Bromine-doped crystals and their computed maximum gap near the Fermi level, distance to the site's neighbours and change in volume per atom

For 8 bromine-doped crystals I ran PBEsol calculations in VASP. The table shows the resulting maximum gap near the Fermi level, distance to the site's neighbours and change in volume per atom.

| crystal | crystal structure | defect | max. gap near the Fermi level (eV) | mean distance to neighbours (Å) | change in volume (%) |
|---|---|---|---|---|---|
| MgZnO2 | P3m1 | Br-doped, cell of 36 atoms | 1.19 | 2.5197 | 4.9 |
| TiO2 | Pnma | Br-doped, cell of 24 atoms | 2.84 | 2.5529 | -0.5 |
| ZnS | zinc blende | Br-doped, cell of 32 atoms | 1.95 | 2.6333 | 3.2 |
| Zn2TeSe | Pm | Br-doped, cell of 24 atoms | 0.72 | 2.6832 | 0.9 |
| Zn2TeS | R3m | Br-doped, cell of 28 atoms | 0.59 | 2.6939 | 0.7 |
| Sc2S3 | C2/m | Br-doped, cell of 30 atoms | 0.87 | 2.7660 | 0.1 |
| Zn3Cd3SeS5 | P3m1 | Br-doped, cell of 36 atoms | 0.86 | 2.8040 | 2.1 |
| Mg3SeS2 | P3m1 | Br-doped, cell of 24 atoms | 2.30 | 2.8486 | 2.8 |

As far as I can tell, the change in volume per atom doesn't follow the distance to the site's neighbours here, in either direction. Averaged over the 5 crystals that contain zinc, the change in volume per atom is 2.4 %. For the rest it is 0.8 %. Of all the entries, Br-doped MgZnO2 comes out with the largest change in volume per atom (4.9 %), while the smallest change in volume per atom belongs to Br-doped TiO2 (-0.5 %).